### Crystals that contain calcium: band gap and formation energy

Calculations with r2SCAN, run in GPAW 26.7.0, supplied the band gap and formation energy of the 17 crystals that contain calcium collected in the table below.

```
crystal,band gap (eV),formation energy (eV/atom)
CaCl2 (rutile),5.9,-2.736
SrCaZrSnO6 (F-43m),4.7,-2.967
SrCaOsH6 (F-43m),2.9,-0.690
Ca2Mg4Bi3P (P3m1),1.0,-0.768
CaAu3 (I4/mmm),0.0,-0.568
CaGa2 (cubic Laves),0.0,-0.480
Ca3Ag8 (Im-3m),0.0,-0.213
CaZrAl8 (C2/m),0.0,-0.152
CaCdGe (P-62m),0.0,-0.565
CaCu2Sn2 (C2/m),0.0,-0.342
CaAu2Sn2 (C2/m),0.0,-0.505
Ca2RuO4 (Cmce),0.0,-2.361
SrCa3In2Pd4 (P1),0.0,-0.755
CaC6 (Pm-3m),0.0,1.996
Ca3Au8 (Im-3m),0.0,-0.526
CaCo2As2 (I4/mmm),0.0,-0.602
CaCdPb (P-62m),0.0,-0.519
```

The formation energy spans a range from -2.967 eV/atom for SrCaZrSnO6 up to 1.996 eV/atom for CaC6. In most cases, the crystals with the larger band gap turn out to be the ones with the lower formation energy. Not every crystal follows suit. Although SrCaOsH6 exceeds Ca2RuO4 in band gap, with 2.9 eV against 0.0 eV, its formation energy of -0.690 eV/atom is higher than that of Ca2RuO4, which is -2.361 eV/atom.